# Mean nearest-neighbour distance, density and maximum zone-centre phonon frequency without LO shift across crystals that contain nickel

For 13 crystals that contain nickel, mean nearest-neighbour distance, density and maximum zone-centre phonon frequency without LO shift were calculated with PET-OMat-S, using UPET. The results are tabulated below. Atomic masses were taken from the formulas. They are not calculation output.

| crystal | mean nearest-neighbour distance (Å) | density (g/cm³) | max. phonon at Γ, no LO shift (cm⁻¹) | mean atomic mass (u) |
|---|---|---|---|---|
| NiAg2Ru (P4/mmm) | 2.69 | 10.419 | 213 | 93.88 |
| NiHg4 (Im-3m) | 2.68 | 12.047 | 191 | 172.21 |
| Ni4AgSn2Sb (I4/mmm) | 2.58 | 8.293 | 209 | 87.73 |
| MnFe2Ni6Pd3 (Pmm2) | 2.58 | 9.357 | 254 | 69.84 |
| NiPtRu3Si5 (P4mm) | 2.52 | 9.047 | 454 | 69.74 |
| CoNiRu (I4mm) | 2.51 | 10.278 | 253 | 72.90 |
| TiAl8Ni3 (C222) | 2.51 | 3.929 | 444 | 36.65 |
| MnFeCo3Ni3 (P4mm) | 2.48 | 8.663 | 282 | 57.96 |
| TaNi2Si (P4mm) | 2.46 | 10.557 | 322 | 81.61 |
| Ti3NiPd4Si8 (Pm) | 2.43 | 6.044 | 455 | 53.29 |
| Mn3NiSb3As5 (Pm) | 2.43 | 7.494 | 316 | 80.28 |
| Al2CoNi (Pmn2_1) | 2.42 | 5.552 | 379 | 42.90 |
| NiIrRuSi6 (Imm2) | 2.40 | 6.505 | 377 | 57.83 |

At the top of the maximum zone-centre phonon frequency without LO shift range is Ti3NiPd4Si8 with 455 cm⁻¹. At the bottom is NiHg4 with 191 cm⁻¹. Crystals with a higher mean atomic mass mostly have a lower maximum zone-centre phonon frequency without LO shift. An exception: TaNi2Si has a higher mean atomic mass than MnFe2Ni6Pd3 (81.61 u, 69.84 u), while its maximum zone-centre phonon frequency without LO shift of 322 cm⁻¹ is higher than the 254 cm⁻¹ of MnFe2Ni6Pd3. Comparing NiPtRu3Si5 with Al2CoNi gives a further exception. With 69.74 u, the mean atomic mass of NiPtRu3Si5 is higher than the 42.90 u of Al2CoNi, but the maximum zone-centre phonon frequency without LO shift of NiPtRu3Si5 is higher: 454 cm⁻¹ versus 379 cm⁻¹.